## Values of Fermi velocity and density of states near the Fermi level for a set of crystals that contain silver

Here are 8 crystals that contain silver with their Fermi velocity and density of states near the Fermi level, calculated with SCAN using VASP. Relaxation of the structures was done earlier, with r2SCAN. The average atomic mass column needs no calculation beyond the formula itself.

```
crystal  structure  mean Fermi velocity (×10⁵ m/s)  DOS within 0.2 eV of the Fermi level (states/eV per atom)  mean atomic mass (u)
Ag3Sn         Imm2                           10.44                                                        0.3                   111
InAg          C2/m                           12.58                                                        0.3                   111
NiCu2Ag      I-4m2                            5.94                                                        0.5                    73
InAg     CsCl type                           12.45                                                        0.4                   111
LiInAg2    Heusler                           12.97                                                        0.3                    84
InAg          R-3m                           11.97                                                        0.4                   111
Zr2Ag       I4/mmm                            4.33                                                        0.5                    97
LaAg2       P6/mmm                            4.71                                                        0.8                   118
```

On the whole, the Fermi velocity falls as the density of states near the Fermi level rises in this table. InAg (CsCl type) and Ag3Sn go the other way. The density of states near the Fermi level is 0.4 states/eV per atom for InAg (CsCl type) and 0.3 states/eV per atom for Ag3Sn, so higher for InAg (CsCl type), but the Fermi velocity of InAg (CsCl type) is higher, 12.45 ×10⁵ m/s against 10.44 ×10⁵ m/s. Taking the 4 crystals that contain indium, the mean Fermi velocity is 12.49 ×10⁵ m/s, against 6.36 ×10⁵ m/s for the rest. The highest Fermi velocity belongs to LiInAg2 (12.97 ×10⁵ m/s), while Zr2Ag has the lowest (4.33 ×10⁵ m/s).